Band gaps in a set of crystals of space group P6_3/m

The table below lists band gaps for 8 crystals of space group P6_3/m, calculated with PBE in FLEUR. Before these calculations, all structures were relaxed with PBEsol. The mean atomic mass is fixed by the formula and is not an output of the calculations.

```
crystal   band gap (eV)  mean atomic mass (u)
TlMo3Te3          0.000                   125
Si3N4             4.316                    20
LaI3              2.274                   130
Mg3Ge             0.000                    36
Sn3N4             0.164                    59
InMo3Se3          0.000                    91
Ge3N4             2.152                    39
LaBr3             3.177                    95
```

Band gap and mean atomic mass do not appear to be connected in any clear way here. Down the group the band gap decreases step by step: Si3N4 4.316 eV, Ge3N4 2.152 eV, Sn3N4 0.164 eV.